Exercise: elastic constant C12, mean nearest-neighbour distance, elastic constant C44 and elastic constant C13 of crystals of space group P6_3/mmc

This exercise uses calculated data for 13 crystals of space group P6_3/mmc. The table gives elastic constant C12, mean nearest-neighbour distance, elastic constant C44 and elastic constant C13, obtained with PET-OMat-S in UPET.

| crystal | C12 (GPa) | mean nearest-neighbour distance (Å) | C44 (GPa) | C13 (GPa) |
|---|---|---|---|---|
| NiPdGe | 427 | 2.5199 | 15 | 93.7 |
| Ti3Ga | 274 | 2.7955 | 47 | 77.3 |
| NiIrSi | 245 | 2.4091 | 100 | 157.1 |
| CrNiGe | 155 | 2.4569 | 64 | 48.0 |
| Zn3Pt2 | 92 | 2.5830 | 33 | 101.6 |
| Zr2AlN | 76 | 2.4518 | 94 | 76.9 |
| Hf2AlN | 74 | 2.4215 | 106 | 100.0 |
| Ti2AlN | 64 | 2.2729 | 120 | 86.6 |
| AlInSe3 | 61 | 2.5873 | 30 | 35.3 |
| LaZnSi | 40 | 2.7205 | 60 | 42.9 |
| Na2Pt | 35 | 2.9263 | 8 | 11.3 |
| Li9Si4 | 32 | 2.5248 | 24 | -0.8 |
| RbBiTe2 | 16 | 3.3198 | 14 | 16.2 |

- Look at the column for the elastic constant C12. Its largest entry, 427 GPa, is that of NiPdGe. Its smallest entry, 16 GPa, is that of RbBiTe2.
- There is a general trend between the elastic constant C13 and the elastic constant C12. It is not strict, but a higher elastic constant C13 mostly means a higher elastic constant C12.
- Zn3Pt2 and Ti3Ga run against this tendency. Although Zn3Pt2 has the higher elastic constant C13 (101.6 GPa, compared with 77.3 GPa for Ti3Ga), its elastic constant C12 of 92 GPa is lower than the 274 GPa of Ti3Ga.
- Take Ti2AlN 64 GPa, Zr2AlN 76 GPa, Hf2AlN 74 GPa. From one member to the next, a single element is replaced by the one below it in its group. The elastic constant C12 rises at some steps and falls at others.